**Point defects in crystals that contain carbon: outward shift of the neighbours, gap between filled and empty levels and maximum shift of a host atom**

For 7 point defects in crystals that contain carbon, outward shift of the neighbours, gap between filled and empty levels and maximum shift of a host atom were calculated with PBE in GPAW 26.7.0 and are tabulated below.

```
crystal  crystal structure                                            defect  mean outward shift of neighbours (Å)  gap between filled and empty levels (eV)  max. shift of a host atom (Å)
Si2SnC3               P3m1        Si vacancy (site 2 of 2), cell of 23 atoms                                   0.3                                       0.3                          0.374
Si4GeC5                R3m        Si vacancy (site 3 of 4), cell of 39 atoms                                   0.3                                       0.3                          0.323
Si6Ge5C               Pmm2                       C vacancy, cell of 47 atoms                                   0.0                                       0.0                          0.353
TaGaC2                 R3m                      Ta vacancy, cell of 27 atoms                                   0.2                                       0.0                          0.450
Si6GeC5               P31m  Si-on-C antisite (site 2 of 2), cell of 36 atoms                                   0.3                                       1.3                          0.325
Si3GeC2                 C2         C vacancy (site 2 of 3), cell of 35 atoms                                   0.1                                       0.1                          0.452
SiC                 P6_3mc  C-on-Si antisite (site 1 of 2), cell of 32 atoms                                  −0.2                                       2.0                          0.208
```

The Si vacancy in Si4GeC5 and the Si-on-C antisite in Si6GeC5 have nearly the same maximum shift of a host atom (0.323 Å and 0.325 Å) but clearly different gaps between filled and empty levels (0.3 eV and 1.3 eV). Crystals with a larger maximum shift of a host atom mostly have a smaller gap between filled and empty levels. Compared with the C vacancy in Si6Ge5C, the C vacancy in Si3GeC2 has a larger maximum shift of a host atom, 0.452 Å against 0.353 Å, but a larger gap between filled and empty levels, 0.1 eV against 0.0 eV.